Computed values: density and volume per atom of crystals of space group Cmce

In this example, MACE and MACE-MPA-0 were used to calculate the density and volume per atom for 8 crystals of space group Cmce, and the results are collected in the table below. Keep in mind that the mean atomic mass needs no calculation of this kind, since the formula already fixes it.

| crystal | density (g/cm³) | mean atomic mass (u) | volume per atom (Å³) |
|---|---|---|---|
| LaSb2 | 6.82 | 127.48 | 31.017 |
| SnBi | 8.99 | 163.84 | 30.248 |
| Sn | 7.11 | 118.71 | 27.729 |
| Na2LiGaAs2 | 3.54 | 45.41 | 21.300 |
| Sr2SnO4 | 5.54 | 51.14 | 15.339 |
| Bi2TeO6 | 8.36 | 71.28 | 14.158 |
| Hf2Ni3Si4 | 8.81 | 71.71 | 13.510 |
| Ca2RuO4 | 4.57 | 35.03 | 12.726 |

Next, compare mean atomic mass and density. In this table, a higher mean atomic mass usually goes along with a higher density. Not every pair follows it. Compare LaSb2 and Bi2TeO6: the mean atomic mass of LaSb2 is 127.48 u, that of Bi2TeO6 is 71.28 u, but for the density we find 6.82 g/cm³ for LaSb2 and 8.36 g/cm³ for Bi2TeO6, so the density of LaSb2 is lower. Since density is mean atomic mass divided by volume per atom, heavier atoms can be outweighed by a larger volume. That is what happens for LaSb2: its volume per atom is 31.017 Å³, against 14.158 Å³ for Bi2TeO6, so it ends up less dense despite its heavier atoms. Among these crystals, SnBi has the highest density (8.99 g/cm³). The lowest value, 3.54 g/cm³, is found for Na2LiGaAs2.